### Calculated elastic constant C11, mean nearest-neighbour distance and Young's modulus of crystals that contain tin

The table below holds 11 crystals that contain tin. Its columns give the elastic constant C11, mean nearest-neighbour distance and Young's modulus. The values come from calculations with MACE-MPA-0 in MACE.

| crystal | structure | C11 (GPa) | mean nearest-neighbour distance (Å) | Young's modulus (GPa) |
|---|---|---|---|---|
| Sn2PbO4 | P4_2/mbc | 45.00 | 2.1959 | 36.5 |
| Sn4Te3S5 | R3m | 53.41 | 2.7008 | 39.3 |
| SnPbSeS | R3m | 71.63 | 2.9873 | 50.6 |
| GdPtSn2 | P4/mmm | 111.83 | 3.1720 | 82.5 |
| NiCuSn | I4mm | 127.26 | 2.6110 | 95.6 |
| Fe3GeSn | R3m | 172.25 | 2.5570 | 110.8 |
| ZrSnH4 | R-3m | 191.96 | 2.0828 | 116.9 |
| CoNiSn2 | P6/mmm | 203.63 | 2.6170 | 157.0 |
| Zr6AlSnC2 | Fm-3m | 212.97 | 2.4567 | 167.9 |
| CoRu2Sn | Heusler | 251.89 | 2.6676 | 198.5 |
| BaHf2SnO6 | P4/mmm | 305.68 | 2.2529 | 201.0 |

Ordering by elastic constant C11 reproduces the order by Young's modulus exactly. BaHf2SnO6 has the highest elastic constant C11 here, 305.68 GPa. Sn2PbO4 has the lowest, 45.00 GPa.